Mean nearest-neighbour distance, ionisation energy and band gap for a set of films that contain phosphorus

This table lists 10 films that contain phosphorus with their mean nearest-neighbour distance, ionisation energy and band gap. All values were calculated with PBEsol in the unnamed code.

```
crystal              crystal structure                    film  mean nearest-neighbour distance (Å)  ionisation energy (eV)  band gap (eV)
GaPO4(110)                      C222_1                   5.0 Å                                1.596                    8.36            4.5
Zn7Al7P5S7N2(11-20)                  –  13 Å, N at the surface                                2.185                    5.40            1.7
CuP2(110)                       P2_1/c                   3.5 Å                                2.226                    4.88            0.3
AlP(10-10)                    wurtzite                  16.7 Å                                2.340                    5.70            1.7
Al2InAsP2(11-20)                  P3m1                  10.0 Å                                2.389                    5.44            0.9
CdGeAsP(11-20)                     R3m                   8.1 Å                                2.407                    4.85            0.2
AlIn2P3(11-20)                    P3m1                   8.1 Å                                2.430                    5.45            1.3
In6SbAs2P3(10-10)                 P31m                  12.8 Å                                2.566                    4.96            0.8
In5As4P(100)                       I-4                  14.3 Å                                2.603                    4.46            0.7
K4ZnP2(11-20)                     R-3m                  11.2 Å                                2.747                    2.75            0.6
```

As a tendency, ionisation energy drops as mean nearest-neighbour distance grows. Entries with a larger mean nearest-neighbour distance generally show a lower ionisation energy. One exception is AlIn2P3(11-20): its mean nearest-neighbour distance is larger than that of CuP2(110) (2.430 Å against 2.226 Å), yet its ionisation energy is higher, at 5.45 eV against 4.88 eV. At the top end of the mean nearest-neighbour distance range stands K4ZnP2(11-20) with 2.747 Å. The bottom end is GaPO4(110) with 1.596 Å.